On the elastic constant C33, bulk modulus, elastic constant C11 and maximum zone-centre phonon frequency without LO shift of crystals that contain tantalum

The following table gives the calculated elastic constant C33, bulk modulus, elastic constant C11 and maximum zone-centre phonon frequency without LO shift of 13 crystals that contain tantalum. The calculations were carried out with PET-MAD-S 1.6 in UPET.

```
crystal     structure  C33 (GPa)  bulk modulus (GPa)  C11 (GPa)  max. phonon at Γ, no LO shift (cm⁻¹)
TaW2N3            R32        590              311.54      509.5                                 513.5
Ti3Ta2NbC6       P3m1        424              246.55      463.1                                 687.8
ZrTa4W3C8         R3m        431              275.70      457.9                                 670.9
Ta3MoC2          P3m1        450              244.37      413.7                                 629.5
TiTa2NbN4         R3m        366              239.31      349.0                                 588.9
TaWMo3P5         P3m1        424              200.57      320.9                                 434.2
Ta2NbW5        I4/mmm        291              191.20      303.8                                 217.1
Ta2NbRu3       P4/mmm        233              194.57      298.6                                 176.7
TaNbN2           P3m1        619              238.08      287.4                                 698.2
TaNb2Mo3       P4/mmm        282              160.83      284.2                                 221.5
TaPd8          I4/mmm        223              168.05      271.0                                 203.3
TaVGe            P3m1        277              166.21      223.6                                 302.6
TiTaNbAl5      P4/mmm        188              120.85      154.1                                 318.5
```

The maximum zone-centre phonon frequency without LO shift and the elastic constant C33 are broadly related in the same sense, a higher maximum zone-centre phonon frequency without LO shift usually going with a higher elastic constant C33. The tendency does not hold for Ti3Ta2NbC6 and TaW2N3. Here Ti3Ta2NbC6 has the higher maximum zone-centre phonon frequency without LO shift (687.8 cm⁻¹, against 513.5 cm⁻¹ for TaW2N3), but its elastic constant C33, 424 GPa, is lower than the 590 GPa found for TaW2N3. Of all entries, the maximum zone-centre phonon frequency without LO shift of TaNbN2 is the highest, with 698.2 cm⁻¹. The maximum zone-centre phonon frequency without LO shift of Ta2NbRu3 is the lowest, with 176.7 cm⁻¹.